**Crystals that contain cobalt: maximum atomic spin moments**

For 7 crystals that contain cobalt, the maximum atomic spin moments were calculated with PBEsol using FLEUR, and the results are collected in the table below. Prior to these calculations, all structures had been relaxed using r2SCAN. The column for mean atomic mass follows from each formula alone and is independent of the calculations.

| crystal | structure | mean atomic mass (u) | max. spin moment of an atom (μB) |
|---|---|---|---|
| TiCo4W | R-3m | 78 | 0.678 |
| Al7Co3Ni2Pt2 | P2/m | 62 | 0.652 |
| Co4Ni5Cu3 | Pmm2 | 60 | 1.767 |
| CdCoO2 | P4/nmm | 51 | 2.542 |
| MnAlCo2 | Heusler | 50 | 2.579 |
| MnAlCo2 | Pm-3m | 50 | 2.649 |
| Cr4CdCoO8 | F-43m | 36 | 2.648 |

- There is a general tendency for the mean atomic mass to be lower where the maximum atomic spin moment is larger, although the pattern is not strict.
- One departure from the trend involves TiCo4W and Al7Co3Ni2Pt2. The maximum atomic spin moment is 0.678 μB for TiCo4W and 0.652 μB for Al7Co3Ni2Pt2, whereas the mean atomic mass is 78 u and 62 u respectively, so the mean atomic mass of TiCo4W is higher despite its larger maximum atomic spin moment.
- At 2.649 μB, the maximum atomic spin moment of MnAlCo2 (Pm-3m) exceeds that of every other entry, and at 0.652 μB, the maximum atomic spin moment of Al7Co3Ni2Pt2 is below all the rest.